### Calculated minimum direct gaps of crystals of space group P3m1

Here we have calculated the minimum direct gaps for 8 crystals of space group P3m1, using PBEsol+SOC as the method and GPAW as the program, and collected the results in a table. The geometry of each crystal was taken from a previous relaxation, which used r2SCAN as its method. We should keep in mind that the mean atomic mass is fixed by the formula and is therefore not a calculated result.

| crystal | minimum direct gap (eV) | mean atomic mass (u) |
|---|---|---|
| GaAlN2 | 2.91 | 31.2 |
| ScGaN2 | 2.23 | 35.7 |
| YGaN2 | 1.07 | 46.7 |
| AlIn2P3 | 1.06 | 58.3 |
| Si3Ge | 0.59 | 39.2 |
| Ga2BSbAs2 | 0.58 | 70.3 |
| AlIn2AsP2 | 0.45 | 65.6 |
| GaInN2 | 0.31 | 53.1 |

If we sort the table by minimum direct gap, GaAlN2 comes out on top with 2.91 eV, and GaInN2 sits at the bottom with 0.31 eV. The mean atomic mass and the minimum direct gap generally move in opposite directions here: where the mean atomic mass is higher, the minimum direct gap is usually smaller.

The comparison of Ga2BSbAs2 with GaInN2 goes against the trend. Although Ga2BSbAs2 has the higher mean atomic mass of the two, 70.3 u rather than 53.1 u, its minimum direct gap is larger: 0.58 eV against 0.31 eV. It can also help to split the table into groups. The 4 crystals that contain nitrogen have a mean minimum direct gap of 1.63 eV, while the rest have a mean of 0.67 eV.